For 12 crystals that contain sulfur I computed mean nearest-neighbour distance, band gap and density at the WC level in GPAW 26.7.0. The table gives the values.

```
crystal,structure,mean nearest-neighbour distance (Å),band gap (eV),density (g/cm³)
Hg2TeS,P3m1,2.62,0.00,7.8
AlGaTeS2,Cc,2.34,1.90,3.8
In2AgAuS4,I-4,2.49,0.00,5.8
LiGaSeS,I2_12_12_1,2.37,2.46,3.6
NbS,zinc blende,2.36,0.00,5.1
Ga2HgS4,I-4,2.34,1.58,4.9
Be3CdS4,P3m1,2.14,1.97,3.4
SnS2,Fd-3m,2.57,1.06,4.4
NbS,NiAs type,2.55,0.00,6.7
LiIn2AgS4,I-4,2.45,1.19,4.2
Zn3Hg3Se2S4,P3m1,2.42,0.23,6.4
YS,rock salt,2.73,0.00,4.9
```

The band gap and the density tend to move in opposite directions: a larger band gap usually comes with a lower density. An exception is Zn3Hg3Se2S4: its band gap (0.23 eV) is larger than that of YS (0.00 eV), yet its density (6.4 g/cm³) is higher than that of YS (4.9 g/cm³). Among the entries, 3 crystals contain gallium. Their mean band gap comes to 1.98 eV, while the remaining crystals give 0.49 eV.